This table contains basal-plane Drude plasma energy, mean nearest-neighbour distance, basal-plane product of resistivity and mean free path and formation energy of 6 crystals of two elements, computed at the PBE level with VASP.

| crystal | basal-plane Drude plasma energy (eV) | mean nearest-neighbour distance (Å) | basal-plane product of resistivity and mean free path (×10⁻¹⁶ Ω m²) | formation energy (eV/atom) |
|---|---|---|---|---|
| Ta2C (CdI2 type) | 3.4 | 2.197 | 24.979 | −0.648 |
| NiCu (P4/nmm) | 5.5 | 2.491 | 6.697 | 0.017 |
| RhRu4 (I4/mmm) | 8.7 | 2.662 | 4.201 | 0.072 |
| NbPd3 (I4/mmm) | 4.8 | 2.779 | 11.522 | −0.433 |
| CoCu (I4_1/amd) | 6.2 | 2.514 | 7.601 | 0.151 |
| CoCu (P3m1) | 6.7 | 2.468 | 7.029 | 0.057 |

Crystals with a higher formation energy mostly have a higher basal-plane Drude plasma energy as well. Not all crystals follow this pattern. For CoCu (I4_1/amd), the formation energy is 0.151 eV/atom and thus higher than the 0.072 eV/atom of RhRu4, while the basal-plane Drude plasma energy of CoCu (I4_1/amd) (6.2 eV) is lower than that of RhRu4 (8.7 eV). A mean formation energy of 0.075 eV/atom is found for the 3 crystals that contain copper. For the others, the mean is −0.336 eV/atom. Of the listed crystals, CoCu (I4_1/amd) has the highest formation energy, at 0.151 eV/atom, and Ta2C the lowest, at −0.648 eV/atom.